**Computed band gap and effective hole mass of crystals of space group Cmmm**

This page collects the band gap and effective hole mass of 9 crystals of space group Cmmm, as calculated with PBE in CP2K. For the structures, we used geometries relaxed with r2SCAN. The mean atomic mass depends only on the formula, so it is not an outcome of the calculations.

| crystal | band gap (eV) | mean atomic mass (u) | hole mass (mₑ) |
|---|---|---|---|
| La2TaAlO7 | 0.7 | 54.3 | 1.33 |
| BiSbO4 | 0.9 | 65.8 | 0.70 |
| Pb2OF2 | 1.3 | 93.7 | 0.71 |
| NbAlO4 | 1.4 | 30.6 | 1.67 |
| TaNbAl2O8 | 1.5 | 38.0 | 1.65 |
| TaAlO4 | 1.8 | 45.3 | 1.64 |
| YNbO4 | 2.3 | 41.0 | 2.26 |
| La2ScTaO7 | 2.7 | 56.0 | 1.27 |
| La2YTaO7 | 3.3 | 60.0 | 1.91 |

- A larger effective hole mass tends to go with a lower mean atomic mass, although not in every case.
- This does not hold for La2YTaO7 and TaAlO4. The effective hole mass of La2YTaO7 is larger (1.91 mₑ against 1.64 mₑ), but its mean atomic mass of 60.0 u is higher than the 45.3 u of TaAlO4.
- The effective hole mass of BiSbO4 and of Pb2OF2 is nearly identical, at 0.70 mₑ and 0.71 mₑ, yet the mean atomic mass is 65.8 u for BiSbO4 and 93.7 u for Pb2OF2.